Here we have 11 crystals that contain chromium. For each one the table gives the maximum atomic spin moment, volume per atom and density. These are calculated values, from rev-vdW-DF2 runs in VASP 6.6.1.

```
crystal            max. spin moment of an atom (μB)  volume per atom (Å³)  density (g/cm³)
CrCl3 (P3_212)                                 2.84                 23.55             2.79
Zn2CrSe4 (P-42m)                               2.04                 25.65             4.61
Cr2SiPbO6 (P4mm)                               2.19                 12.39             5.84
Cr2PCl (R3m)                                   4.05                 19.17             3.69
Cr2SCl2O (Pmm2)                                2.96                 18.14             3.40
Cr2TeSe2 (R3m)                                 3.02                 21.27             6.08
Cr4S3I4O (Pmm2)                                3.00                 24.14             4.75
CrInBr3 (P2_1/c)                               3.64                 28.24             4.78
Cr4Te3Cl4O (Pmm2)                              3.34                 22.46             4.61
CrSnTe3 (R-3)                                  3.01                 29.46             6.24
CrBrO (Pmmn)                                   2.84                 17.38             4.71
```

Now compare maximum atomic spin moment and volume per atom. In this table there is no clear relation between them. Which crystal has the largest maximum atomic spin moment? It is Cr2PCl, at 4.05 μB. The smallest belongs to Zn2CrSe4, at 2.04 μB. Compare Cr2SCl2O and CrSnTe3. Their maximum atomic spin moment is nearly the same: 2.96 μB and 3.01 μB. Their volume per atom is clearly not: 18.14 Å³ and 29.46 Å³.